# Data brief: volume per atom and density of crystals of four elements

Using VASP 6.6.1, PBE calculations were carried out for 11 crystals of four elements. The table holds their calculated volume per atom and density. The mean atomic mass in the table was not a calculated result but followed from the formula.

| crystal | volume per atom (Å³) | density (g/cm³) | mean atomic mass (u) |
|---|---|---|---|
| Al5GaSb4As2 (Pm) | 27.841 | 4.18 | 70.1 |
| Mg3Cd4Te6Se (R3m) | 34.529 | 4.70 | 97.7 |
| LiLaTi2O6 (I-42m) | 11.505 | 4.87 | 33.8 |
| SrTiCuO4 (I4mm) | 12.027 | 5.19 | 37.6 |
| Ca2HfSnO6 (P4mm) | 13.867 | 5.67 | 47.3 |
| Ga3Sb3As2N4 (Cm) | 18.594 | 5.81 | 65.0 |
| RbLuTi2O6 (Amm2) | 12.532 | 5.99 | 45.2 |
| TaAl7CuMo2 (Cm) | 15.214 | 6.20 | 56.8 |
| GeBiSbTe4 (C2/m) | 31.366 | 6.91 | 130.5 |
| ZrHfTi2N2 (P2_1) | 14.151 | 7.69 | 65.6 |
| Zr2Hf3CN4 (R3m) | 12.044 | 10.84 | 78.6 |

A larger volume per atom tended to go with a higher mean atomic mass. TaAl7CuMo2 and Zr2Hf3CN4 went against this tendency. TaAl7CuMo2 had the larger volume per atom (15.214 Å³ against 12.044 Å³), yet its mean atomic mass (56.8 u) was lower than that of Zr2Hf3CN4 (78.6 u).

Averaged over the 3 crystals that contain antimony, the volume per atom was 25.934 Å³, against 15.734 Å³ for the rest. Mg3Cd4Te6Se had the largest volume per atom, at 34.529 Å³, and LiLaTi2O6 the smallest, at 11.505 Å³. SrTiCuO4 and Zr2Hf3CN4 had nearly the same volume per atom (12.027 Å³ and 12.044 Å³) but clearly different mean atomic masses (37.6 u and 78.6 u).

These calculations did not show whether all of these crystals can be made, and some exist only on paper.